# The mean nearest-neighbour distance and minimum direct gap of crystals of three elements

The table lists 8 crystals of three elements. For each one it gives the mean nearest-neighbour distance and minimum direct gap. All values were calculated with r2SCAN in VASP 6.6.1.

```
crystal	structure	mean nearest-neighbour distance (Å)	minimum direct gap (eV)
TaIrGe	half-Heusler	2.593	2.005
AlAuTe2	I-42d	2.667	0.727
Sr2TeS	R-3m	3.141	2.684
ScTaO4	Cmmm	2.000	3.071
SrSO3	P2_1/m	1.751	4.993
CsKCl2	R-3m	3.259	5.539
MgZn2Se3	P-3m1	2.673	0.900
K6Si2O7	P2_1/c	2.059	4.257
```

Knowing the minimum direct gap of a crystal in this table tells you little about its mean nearest-neighbour distance. Split the table in two. The 3 crystals that contain oxygen average 4.107 eV in minimum direct gap, the rest 2.371 eV.